**Band gaps of crystals of three elements from calculation**

The band gaps in this table belong to 12 crystals of three elements and result from calculations with HISS+SOC in the unnamed code. You start from structures that were already relaxed with HSE06. The formula alone fixes the mean atomic mass, so this column does not come from the calculations.

```
crystal   structure  mean atomic mass (u)  band gap (eV)
ScGaO3     P6_3/mmc                  32.5           5.73
BaNiF6         R-3m                  38.8           5.05
BaTiO3         Amm2                  46.6           4.60
Ba3Lu2O6     I4/mmm                  78.0           4.51
GaInO3     P6_3/mmc                  46.5           4.38
Ca2PtO4        Pbam                  48.5           3.85
Mg2SbN3      Cmc2_1                  35.4           3.56
Bi2SeO6        Ccce                  65.9           3.55
CdSiP2        I-42d                  50.6           2.28
Ba4P2O         Cmce                  89.6           1.83
GaAlSb2       I-42d                  85.1           1.41
Lu2SnTe       I-42d                 149.1           0.93
```

Sort the table by band gap, and the mean atomic mass mostly decreases along it. BaTiO3 does not fit this tendency: its band gap is larger than that of Mg2SbN3 (4.60 eV against 3.56 eV), yet its mean atomic mass is higher, 46.6 u against 35.4 u. Ba3Lu2O6 likewise departs from the pattern when you set it beside Ca2PtO4. Its band gap is larger (4.51 eV versus 3.85 eV), but its mean atomic mass is higher, with 78.0 u against 48.5 u. Of all entries, ScGaO3 shows the largest band gap (5.73 eV) and Lu2SnTe the smallest (0.93 eV). If you average the band gap over the 7 crystals that contain oxygen, you get 4.06 eV. For the remaining crystals you get 2.65 eV.